For 18 crystals that contain zinc I calculated minimum optical phonon frequency and maximum zone-centre phonon frequency without LO shift with rigid-ion Morse. The runs were done in LAMMPS 22 Jul 2025, and the results are in the table. The average atomic mass column is taken from the chemical formula, not computed.

| crystal | mean atomic mass (u) | min. optical phonon at Γ (cm⁻¹) | max. phonon at Γ, no LO shift (cm⁻¹) |
|---|---|---|---|
| Ca3ZnO4 (Pmm2) | 31 | -177.95 | 606 |
| CaZnO2 (Pmmn) | 34 | -142.95 | 617 |
| TiZnO3 (Imma) | 32 | -65.31 | 840 |
| ZnSnO3 (Cm) | 46 | -52.18 | 828 |
| Mg3Zn4O7 (Imm2) | 32 | 50.54 | 696 |
| MgZnO2 (Cmmm) | 30 | 62.31 | 702 |
| Mg2Zn5O7 (Cm) | 35 | 82.72 | 662 |
| MnZnO2 (Pmc2_1) | 38 | 83.40 | 621 |
| SrZn3O4 (R-3m) | 43 | 94.73 | 663 |
| SrZn2O3 (Immm) | 44 | 99.02 | 644 |
| MgZnO2 (R3m) | 30 | 112.01 | 647 |
| MgZnGe2O6 (Cm) | 33 | 114.11 | 888 |
| MgZn5O6 (R3) | 37 | 115.20 | 652 |
| MgZn5O6 (P31m) | 37 | 115.52 | 653 |
| Mg2ZnO3 (P-3m1) | 27 | 157.43 | 713 |
| Mg4ZnO5 (Immm) | 24 | 158.67 | 676 |
| Mg3ZnSi2O8 (R-3m) | 23 | 169.50 | 883 |
| MgZnO2 (P-6m2) | 30 | 221.29 | 632 |

The maximum zone-centre phonon frequency without LO shift of MgZnGe2O6 is the highest in the set (888 cm⁻¹), and that of Ca3ZnO4 is the lowest (606 cm⁻¹). Maximum zone-centre phonon frequency without LO shift and mean atomic mass show no clear relation in this table. SrZn2O3 and MgZnO2 (R3m) have nearly the same maximum zone-centre phonon frequency without LO shift (644 cm⁻¹ and 647 cm⁻¹) but clearly different mean atomic mass (44 u and 30 u). A negative phonon frequency here is the usual way of writing an imaginary one. It indicates that the structure is not stable in this form.